The ionisation energy, band gap and electron affinity of 13 films with (110) faces are tabulated below. I obtained them from calculations with PW91, carried out in VASP 6.6.1. The geometries come from an earlier relaxation with PBEsol.

<table>
<tr><th>crystal</th><th>crystal structure</th><th>film</th><th>ionisation energy (eV)</th><th>band gap (eV)</th><th>electron affinity (eV)</th></tr>
<tr><td>Sc2Al5N7(110)</td><td>–</td><td>11 Å, Sc at the surface</td><td>3.5</td><td>1.563</td><td>1.90</td></tr>
<tr><td>SrTe(110)</td><td>rock salt</td><td>9.4 Å</td><td>4.3</td><td>1.689</td><td>2.59</td></tr>
<tr><td>Ba2AgSb(110)</td><td>Heusler</td><td>11.6 Å</td><td>2.8</td><td>0.147</td><td>2.68</td></tr>
<tr><td>SiGe(110)</td><td>zinc blende</td><td>9.8 Å, H-capped</td><td>4.6</td><td>1.098</td><td>3.49</td></tr>
<tr><td>ZnTe(110)</td><td>zinc blende</td><td>19.3 Å</td><td>5.1</td><td>1.593</td><td>3.55</td></tr>
<tr><td>ZnCdTe2(110)</td><td>I-42d</td><td>6.7 Å</td><td>5.3</td><td>1.638</td><td>3.63</td></tr>
<tr><td>MgS(110)</td><td>rock salt</td><td>5.5 Å</td><td>4.7</td><td>0.799</td><td>3.93</td></tr>
<tr><td>Si3GeC2(110)</td><td>C222_1</td><td>13.6 Å</td><td>4.8</td><td>0.587</td><td>4.19</td></tr>
<tr><td>CuBr(110)</td><td>zinc blende</td><td>15.8 Å</td><td>5.1</td><td>0.942</td><td>4.20</td></tr>
<tr><td>InAlN2(110)</td><td>I-42d</td><td>5.0 Å</td><td>5.1</td><td>0.733</td><td>4.33</td></tr>
<tr><td>InAs(110)</td><td>zinc blende</td><td>19.4 Å</td><td>4.9</td><td>0.374</td><td>4.49</td></tr>
<tr><td>ZrSiO4(110)</td><td>F-43m</td><td>11.7 Å</td><td>5.6</td><td>1.049</td><td>4.53</td></tr>
<tr><td>Al5B2N7(110)</td><td>–</td><td>11 Å, B at the surface</td><td>6.5</td><td>1.301</td><td>5.21</td></tr>
</table>

Of all entries, Al5B2N7(110) shows the largest electron affinity (5.21 eV), while Sc2Al5N7(110) shows the smallest electron affinity (1.90 eV). Electron affinity and ionisation energy broadly move together. Most crystals with a larger electron affinity also have a higher ionisation energy. One exception is InAs(110): its electron affinity is larger than that of ZnCdTe2(110) (4.49 eV against 3.63 eV), yet its ionisation energy is lower (4.9 eV against 5.3 eV). The same happens with Si3GeC2(110) and ZnTe(110). Although Si3GeC2(110) has the larger electron affinity (4.19 eV versus 3.55 eV), its ionisation energy is lower: 4.8 eV against 5.1 eV for ZnTe(110).